# Crystals of the WC type: calculated elastic constant C44 and lattice parameter c

We report the elastic constant C44 and lattice parameter c of 9 crystals of the WC type. Each value was calculated with PET-OMat-S, as implemented in UPET.

```
crystal,C44 (GPa),c (Å)
NbP,174.1,3.34
VN,223.5,2.65
CoPt,76.5,4.26
TaAs,174.0,3.49
ErSc,27.0,5.37
WC,251.6,2.85
WGe,163.9,3.78
WSi,172.7,3.59
CuIr,48.5,4.36
```

Values of the elastic constant C44 lie between 27.0 GPa, for ErSc, and 251.6 GPa, for WC. Crystals with a larger lattice parameter c tend to have a lower elastic constant C44.

WC departs from this trend. Its lattice parameter c is larger than that of VN (2.85 Å against 2.65 Å), yet its elastic constant C44 is higher (251.6 GPa against 223.5 GPa). Crystals that contain tungsten, 3 in number, have a mean elastic constant C44 of 196.1 GPa, whereas the others have one of 120.6 GPa.